# Energy above the bulk and ionisation energy of sheets that contain germanium

The table below lists the energy above the bulk and ionisation energy of 14 sheets that contain germanium, all calculated with r2SCAN+D3(BJ) in VASP 6.6.1.

| crystal | form | energy above the bulk (J/m²) | ionisation energy (eV) |
|---|---|---|---|
| Ge2CO2 | 5 layers | 0.5 | 7.739 |
| CdGeBr6 | 2 layers | 0.2 | 7.249 |
| GeSn3Se8 | 2 layers | 0.3 | 6.151 |
| GeSn2Se6 | single layer | 0.3 | 6.131 |
| GeSnSe2S2 | single layer | 0.3 | 6.107 |
| GeSnSe4 | single layer | 0.3 | 6.075 |
| GeAsSe | single layer | 0.3 | 5.923 |
| GeP | single layer | 0.3 | 5.908 |
| Ge3Sb2O9 | 2 layers | 0.7 | 5.882 |
| GeSe2 | 4 layers | 0.3 | 5.856 |
| GeAs | single layer | 0.4 | 5.484 |
| TiGeTe6 | 2 layers | 0.4 | 4.894 |
| La2GeBr2 | 2 layers | 0.2 | 4.881 |
| Ga2GePbTe2 | single layer | 0.3 | 4.466 |

The ionisation energy is highest for Ge2CO2, at 7.739 eV, and lowest for Ga2GePbTe2, at 4.466 eV. In this table the ionisation energy and the energy above the bulk show no clear relation to each other. GeP and Ge3Sb2O9 have nearly the same ionisation energy (5.908 eV and 5.882 eV), yet their energy above the bulk differs clearly, at 0.3 J/m² and 0.7 J/m².